Crystals of four elements: bulk modulus, elastic constant C11, shear modulus and elastic constant C44

The table gives bulk modulus, elastic constant C11, shear modulus and elastic constant C44 of 13 crystals of four elements. These are calculated values, obtained with MACE-MPA-0 in MACE 0.3.16.

| crystal | structure | bulk modulus (GPa) | C11 (GPa) | shear modulus (GPa) | C44 (GPa) |
|---|---|---|---|---|---|
| Ti2Mo2CN3 | P3m1 | 334.7 | 535 | 128 | 80.1 |
| Co2Ru4WMo | P-6m2 | 292.9 | 431 | 108 | 94.1 |
| ZrNbGe2O8 | I-4m2 | 186.5 | 327 | 75 | 67.7 |
| Al3Ga3In2N8 | P-4 | 171.2 | 241 | 93 | 134.2 |
| TiNi4PbO8 | F-43m | 134.5 | 190 | 56 | 67.5 |
| MnZn2Al2Ni3 | P4/mmm | 127.5 | 177 | 44 | 111.0 |
| HfSi4Ge2C3 | I-4m2 | 109.5 | 162 | 30 | 27.0 |
| Ba2Li2Mg2O5 | P-3m1 | 86.0 | 109 | 32 | 63.9 |
| Cd2AgCCl | P4/mmm | 67.2 | 104 | 23 | 14.2 |
| BeCd3Se2S2 | P3m1 | 54.4 | 74 | 18 | 15.5 |
| MnAg2SnS4 | I-42m | 51.8 | 61 | 13 | 19.4 |
| K2NaCrF6 | Fm-3m | 40.0 | 81 | 26 | 22.9 |
| CsSnI2Cl | P4/mmm | 18.1 | 39 | 9 | 5.8 |

In most cases, a higher shear modulus goes with a higher elastic constant C11. Al3Ga3In2N8 and ZrNbGe2O8 do not fit. With 93 GPa against 75 GPa, Al3Ga3In2N8 has the higher shear modulus. Its elastic constant C11, 241 GPa, is nonetheless lower than that of ZrNbGe2O8, 327 GPa. The shear modulus ranges from 9 GPa for CsSnI2Cl to 128 GPa for Ti2Mo2CN3.